**Computed defect formation energy and gap between filled and empty levels for selenium vacancies**

This table gives calculated values, not measured ones: the defect formation energy and gap between filled and empty levels of 11 selenium vacancies, obtained with r2SCAN in VASP 6.6.1.

| crystal | crystal structure | defect | defect formation energy (eV) | gap between filled and empty levels (eV) |
|---|---|---|---|---|
| ZnSe | R3m | Se vacancy (site 4 of 4), cell of 31 atoms | 3.890 | 1.91 |
| MgCdSe2 | R3m | Se vacancy (next to 3 Cd and 1 Mg), cell of 27 atoms | 3.079 | 2.10 |
| Cd6Se5S | R3 | Se vacancy (site 2 of 3), cell of 23 atoms | 3.059 | 1.52 |
| MgCd4Te2Se3 | Cm | Se vacancy (next to 4 Cd), cell of 29 atoms | 3.044 | 1.69 |
| Cd4SeS3 | Pmm2 | Se vacancy, cell of 31 atoms | 2.964 | 1.63 |
| Pb2TeSe | C2/m | Se vacancy (site 2 of 2), cell of 35 atoms | 2.729 | 0.16 |
| SnPb3Se4 | Pmn2_1 | Se vacancy (site 3 of 3), cell of 31 atoms | 2.392 | 0.43 |
| Ge2Sn4Te3Se3 | Pm | Se vacancy (site 1 of 3), cell of 23 atoms | 2.353 | 0.00 |
| SnPb5Se2S4 | Cmmm | Se vacancy (site 1 of 2), cell of 23 atoms | 2.303 | 0.00 |
| Sn2SeS3 | – | Se vacancy, sheet, cell of 35 atoms | 1.688 | 0.92 |
| BaSe3 | P-42_1m | Se vacancy (6-fold site), cell of 31 atoms | 0.893 | 1.07 |

The table shows a tendency for the defect formation energy to increase along with the gap between filled and empty levels. Counter to this tendency, the defect formation energy of the Se vacancy in BaSe3 (0.893 eV) is lower than that of the Se vacancy in Pb2TeSe (2.729 eV), even though the gap between filled and empty levels of the Se vacancy in BaSe3 is larger (1.07 eV vs 0.16 eV). Averaged over the 3 crystals that contain lead, the gap between filled and empty levels is 0.20 eV, compared with 1.35 eV for the rest.